Crystals of space group R3: band gaps

Here are 8 crystals of space group R3 with their band gaps. The values were calculated with AM05, using SIESTA. The crystal structures themselves had been relaxed beforehand with a different method, PBE. The mean atomic mass column did not need any calculation, since it comes straight from the chemical formula.

```json
[
  {"crystal": "Sc3AlO6", "mean atomic mass (u)": 25.8, "band gap (eV)": 4.3},
  {"crystal": "NaLiTa2O6", "mean atomic mass (u)": 48.8, "band gap (eV)": 3.2},
  {"crystal": "HfZn2SnO6", "mean atomic mass (u)": 52.4, "band gap (eV)": 2.5},
  {"crystal": "Li2NbSbO6", "mean atomic mass (u)": 32.5, "band gap (eV)": 2.5},
  {"crystal": "ZnCdSn2O6", "mean atomic mass (u)": 51.1, "band gap (eV)": 1.0},
  {"crystal": "BaSrLaRuO6", "mean atomic mass (u)": 56.1, "band gap (eV)": 0.2},
  {"crystal": "Ru4Ge3Pb", "mean atomic mass (u)": 103.7, "band gap (eV)": 0.0},
  {"crystal": "TaMnMoP3", "mean atomic mass (u)": 70.8, "band gap (eV)": 0.0}
]
```

On the whole, the band gap goes down as the mean atomic mass goes up: where the mean atomic mass is higher, the band gap is mostly smaller. An example that does not fit is NaLiTa2O6, whose mean atomic mass of 48.8 u is higher than the 32.5 u of Li2NbSbO6, while its band gap, at 3.2 eV, is larger than the 2.5 eV of Li2NbSbO6.